### The density and volume per atom of crystals that contain selenium

For 10 crystals that contain selenium, the table gives the density and volume per atom as calculated with MACE-MPA-0 in MACE. Only the mean atomic mass is taken directly from the formula.

```
crystal      structure  mean atomic mass (u)  density (g/cm³)  volume per atom (Å³)
BaZrSe3       P6_3/mmc                    93             5.23                  29.5
HfSnSe2S2           P1                    87             6.38                  22.5
Ge3SeS2          P-3m1                    60             4.74                  21.1
CaHgGeSe3          P-6                    92             4.62                  32.9
InAgGeSe4          I-4                    87             5.25                  27.6
Mg6TeSe3S2        P3m1                    48             2.95                  26.9
IrRuSe4         P2_1/c                   102             9.20                  18.3
MnCrSe2          P-3m1                    66             5.69                  19.3
CrPtSe2          P-3m1                   101             8.82                  19.1
Zn3CdTe2SeS       Pmm2                    84             5.12                  27.3
```

At the extremes of volume per atom stand CaHgGeSe3 with 32.9 Å³ and IrRuSe4 with 18.3 Å³. Crystals with a larger volume per atom tend to have a lower density. An exception is BaZrSe3: its volume per atom is larger than that of Mg6TeSe3S2 (29.5 Å³ against 26.9 Å³), yet its density is higher (5.23 g/cm³ against 2.95 g/cm³). Although BaZrSe3 has the larger volume per atom, it is the denser of the two, since its mean atomic mass of 93 u exceeds the 48 u of Mg6TeSe3S2. The heavier atoms outweigh the extra room they occupy. InAgGeSe4 and Ge3SeS2 form another exception. Although the volume per atom of InAgGeSe4 is larger (27.6 Å³ against 21.1 Å³), its density is higher (5.25 g/cm³ against 4.74 g/cm³). InAgGeSe4 owes its greater density over Ge3SeS2 to the mass of its atoms: 87 u on average, compared with 60 u. Since density is mass per atom over volume per atom, this outweighs its larger volume per atom. Nearly equal in volume per atom (19.3 Å³ and 19.1 Å³), MnCrSe2 and CrPtSe2 differ clearly in density (5.69 g/cm³ and 8.82 g/cm³).